**Crystals that contain indium: shear modulus and Debye temperature**

This table holds the shear modulus and Debye temperature of 12 crystals that contain indium. The numbers come from PET-OMat-S calculations run in UPET.

| crystal | structure | shear modulus (GPa) | elastic Debye temperature (K) |
|---|---|---|---|
| AlInCoNi | I4/mmm | 39.06 | 312.9 |
| YSc2InN4 | Pmmm | 107.42 | 613.9 |
| Sc3Al2InN6 | P31m | 61.31 | 548.5 |
| In4SbAs2P | Pm | 23.52 | 226.1 |
| Ga4In2As3P3 | Cm | 36.53 | 317.5 |
| InAg6Sn | Pmm2 | 15.06 | 159.1 |
| Zr2ZnInNi | Cmmm | 54.02 | 335.1 |
| ZnGaInTe4 | I-4 | 16.14 | 177.4 |
| Mg4GaInAg2S8 | Amm2 | 18.42 | 274.4 |
| AlIn5As3P3 | Cm | 29.65 | 277.1 |
| Al2In4Sb3As3 | Cm | 22.40 | 225.1 |
| InCuSe2 | C2/m | 19.68 | 209.2 |

The shear modulus spans from 15.06 GPa for InAg6Sn to 107.42 GPa for YSc2InN4. Crystals with a higher shear modulus tend to have a higher Debye temperature as well. Compare Al2In4Sb3As3 (shear modulus 22.40 GPa, Debye temperature 225.1 K) with Mg4GaInAg2S8 (shear modulus 18.42 GPa, Debye temperature 274.4 K). Al2In4Sb3As3 has the higher shear modulus, yet the lower Debye temperature.

These calculations do not show whether all of these crystals can be made. Some exist only on paper.